The following table reports calculated volume per atom and density for 13 crystals that contain platinum. The calculations were made with LDA, and the unnamed code was used throughout.

```
crystal               volume per atom (Å³)  density (g/cm³)
GaPt3 (Cu3Au type)                   14.42            18.86
FePt (P4/mmm)                        13.05            15.96
CdPt (P4/mmm)                        16.17            15.79
GaPt (P2_13)                         14.39            15.28
VPt (P4/mmm)                         13.47            15.16
PtGe (Pnma)                          15.85            14.02
NaPt2 (cubic Laves)                  16.96            13.48
PtSb2 (Pa-3)                         22.10            10.98
PtSn2 (fluorite)                     21.93            10.92
PtAs2 (Pa-3)                         17.50            10.91
SrPt4Ge12 (Im-3)                     18.55             9.16
BaPtP (P2_13)                        22.40             8.98
Al2Pt (antifluorite)                 16.71             8.25
```

A tendency is apparent: the volume per atom is mostly smaller in those crystals where the density is higher. The tendency does not hold for PtSb2 and Al2Pt. With a density of 10.98 g/cm³, PtSb2 lies above Al2Pt at 8.25 g/cm³, yet the volume per atom of PtSb2 is larger, with 22.10 Å³ against 16.71 Å³. PtSb2 is denser than Al2Pt despite its larger volume per atom. The reason is the heavier average atom of PtSb2, 146.20 u as opposed to 83.01 u. Although the density of PtSb2 (10.98 g/cm³) is close to that of PtAs2 (10.91 g/cm³), their volumes per atom differ markedly: 22.10 Å³ against 17.50 Å³. The volume per atom ranges from 13.05 Å³ for FePt to 22.40 Å³ for BaPtP.